## Computed elastic constant C44 and volume per atom across crystals with the Heusler structure

Calculated elastic constant C44 and volume per atom for 12 crystals with the Heusler structure (r2SCAN, GPAW). Mean atomic mass comes straight from the formula, not from the calculations.

| crystal | mean atomic mass (u) | C44 (GPa) | volume per atom (Å³) |
|---|---|---|---|
| Cs2BrCl | 95.29 | 7.67 | 38.076 |
| Li2TlPb | 106.36 | 20.98 | 21.397 |
| Mg2MnIn | 54.59 | 41.86 | 20.248 |
| MnAu2Sn | 141.90 | 24.86 | 18.755 |
| Sc2ZnPd | 65.43 | 51.38 | 18.235 |
| Li2AgSn | 60.12 | 44.84 | 17.140 |
| LiPd2Pb | 106.75 | 39.91 | 16.737 |
| NaLi2As | 27.95 | 32.15 | 16.485 |
| LiPd2Sb | 85.39 | 56.09 | 15.896 |
| LiRu2W | 98.23 | 89.82 | 13.603 |
| LiZn2Rh | 60.15 | 79.91 | 13.341 |
| MnCo2Ge | 61.36 | 144.90 | 11.556 |

The volume per atom broadly runs against the elastic constant C44: a higher elastic constant C44 usually comes with a smaller volume per atom. The trend fails for Sc2ZnPd and NaLi2As. Although the elastic constant C44 of Sc2ZnPd is higher (51.38 GPa, against 32.15 GPa), its volume per atom is larger, at 18.235 Å³ against 16.485 Å³.